Listed below are 11 films with (11-20) faces together with their minimum direct gap and ionisation energy. Each value is the result of an r2SCAN+rVV10 calculation performed in VASP 6.6.1. The geometries were taken from an earlier relaxation carried out with r2SCAN.

| crystal | crystal structure | film | minimum direct gap (eV) | ionisation energy (eV) |
|---|---|---|---|---|
| NaCNO(11-20) | R3m | 6.9 Å | 5.195 | 6.5 |
| MgBeHgS3(11-20) | P3m1 | 3.9 Å | 2.839 | 6.2 |
| GaAlAs2(11-20) | R3m | 4.0 Å | 2.256 | 5.7 |
| Ca3SeS2(11-20) | P-6m2 | 4.0 Å | 3.204 | 5.5 |
| Al3SbAs2(11-20) | P3m1 | 6.2 Å | 0.446 | 5.4 |
| In2SbP(11-20) | P3m1 | 8.9 Å | 1.319 | 5.2 |
| SiGeSn(11-20) | P3m1 | 4.2 Å, H-capped | 2.203 | 5.1 |
| Ge3Sn(11-20) | R3m | 4.2 Å, H-capped | 2.222 | 5.0 |
| InAlSb2(11-20) | R3m | 11.2 Å | 0.989 | 4.9 |
| SiSn(11-20) | wurtzite | 8.4 Å, H-capped | 2.007 | 4.9 |
| MgSiN2(11-20) | R-3m | 4.2 Å | 0.830 | 4.1 |

There is a general tendency for the minimum direct gap to be larger in crystals with a higher ionisation energy. One departure from the trend concerns Al3SbAs2(11-20) and SiSn(11-20). With an ionisation energy of 5.4 eV, Al3SbAs2(11-20) lies above SiSn(11-20) at 4.9 eV, but its minimum direct gap, 0.446 eV, is smaller than that of SiSn(11-20), 2.007 eV. Of the crystals in the table, NaCNO(11-20) has the highest ionisation energy at 6.5 eV, and MgSiN2(11-20) the lowest at 4.1 eV.